**Results: density of states near the Fermi level, density and formation energy of crystals that contain tantalum**

Listed below are 16 crystals that contain tantalum and their density of states near the Fermi level, density and formation energy, each computed in VASP 6.6.1 with PBE.

| crystal | structure | DOS within 0.2 eV of the Fermi level (states/eV per atom) | density (g/cm³) | formation energy (eV/atom) |
|---|---|---|---|---|
| TaRe | P4/nmm | 0.67 | 18.519 | -0.157 |
| Ta2W2Mo | I4mm | 0.51 | 16.317 | -0.128 |
| Ta2W3CN4 | P3m1 | 0.42 | 15.289 | -0.490 |
| TaAg | Cmmm | 0.69 | 13.431 | 0.352 |
| HfTa4NbC4 | C2/m | 0.31 | 13.184 | -0.731 |
| Ta4NbC5 | R-3m | 0.35 | 12.956 | -0.641 |
| TaCu | R-3m | 0.77 | 12.915 | 0.268 |
| ZrTa4C5 | Immm | 0.28 | 12.593 | -0.714 |
| Ta2Nb2WC5 | Imm2 | 0.40 | 11.860 | -0.466 |
| Ta2V2CN3 | P3m1 | 0.40 | 10.883 | -0.878 |
| TaCd3 | Cu3Au type | 0.39 | 10.829 | 0.301 |
| TiTa2VC4 | P4/mmm | 0.41 | 10.049 | -0.676 |
| TaNbV3Mn | R3m | 0.50 | 9.081 | -0.204 |
| TaNb2WP4 | R3m | 0.86 | 8.506 | -0.339 |
| Ba2HfTaO6 | P4/mmm | 0.20 | 8.442 | -3.138 |
| ZrTiTa2Si4 | Pmmm | 0.50 | 7.896 | -0.366 |

The formation energies range from -3.138 eV/atom for Ba2HfTaO6 to 0.352 eV/atom for TaAg. A broad positive relation between density of states near the Fermi level and formation energy is observed: a higher density of states near the Fermi level mostly goes with a higher formation energy. This does not hold for ZrTiTa2Si4 compared with TaCd3. With a higher density of states near the Fermi level, 0.50 states/eV per atom versus 0.39 states/eV per atom, ZrTiTa2Si4 nonetheless has a lower formation energy, -0.366 eV/atom versus 0.301 eV/atom.